Crystals of space group R-3m, calculated elastic constant C11, mean nearest-neighbour distance and elastic constant C33

For 14 crystals of space group R-3m, the elastic constant C11, mean nearest-neighbour distance and elastic constant C33 were calculated with MACE-MPA-0 in MACE and are given in the table.

```
crystal     C11 (GPa)  mean nearest-neighbour distance (Å)  C33 (GPa)
Cd2AsCl          52.4                                2.848       66.0
Hg2AsBr          54.6                                2.913       51.6
LiSbTe2          57.4                                3.048       42.2
CaAg4Sb2         90.2                                2.902       69.7
CaGe2            96.9                                2.737       93.4
AgAuPdBi        110.6                                2.939      108.8
Ba2HgB2O6       113.9                                1.749       75.0
Au3Pd3Sb2       144.3                                2.783      108.5
CuAg            163.5                                2.754      167.5
Mg5Hg2O7        231.0                                2.175      256.3
Co2Ni3Si10      272.0                                2.320      284.3
Y4InN5          299.4                                2.429      305.1
Al2RuB6         434.9                                1.917      250.9
TaNbB2          526.5                                2.301      482.1
```

Mean nearest-neighbour distance ranges from 1.749 Å for Ba2HgB2O6 to 3.048 Å for LiSbTe2. Elastic constant C11 and mean nearest-neighbour distance tend to move in opposite directions in this table. The tendency fails for Y4InN5 and Ba2HgB2O6. Although Y4InN5 has the higher elastic constant C11 (299.4 GPa against 113.9 GPa), its mean nearest-neighbour distance is larger (2.429 Å against 1.749 Å).